### Films that contain hafnium: minimum direct gap and ionisation energy

This table lists the minimum direct gap and ionisation energy of 6 films that contain hafnium, calculated with HSEsol in VASP. All calculations start from structures previously relaxed with PBEsol.

```
crystal         crystal structure    film  minimum direct gap (eV)  ionisation energy (eV)
HfO2(010)                  Pca2_1  10.0 Å                     5.11                    8.23
HfTiO4(010)              P2_12_12   5.1 Å                     4.59                    7.87
HfGeO4(001)                  P2/c   7.4 Å                     4.28                    6.95
MgHfTiO5(001)                C2/m  10.1 Å                     3.56                    6.80
HfTiSe4(010)                   Pc  19.4 Å                     1.11                    6.17
RbHfAgTe3(010)             P2_1/m   4.2 Å                     2.23                    5.76
```

The minimum direct gap and the ionisation energy broadly increase together: where the minimum direct gap is larger, the ionisation energy is usually higher. The tendency does not hold for RbHfAgTe3(010) and HfTiSe4(010). Although the minimum direct gap of RbHfAgTe3(010) is larger (2.23 eV compared with 1.11 eV), its ionisation energy, 5.76 eV, is lower than that of HfTiSe4(010), 6.17 eV. The ionisation energy ranges from 5.76 eV for RbHfAgTe3(010) to 8.23 eV for HfO2(010).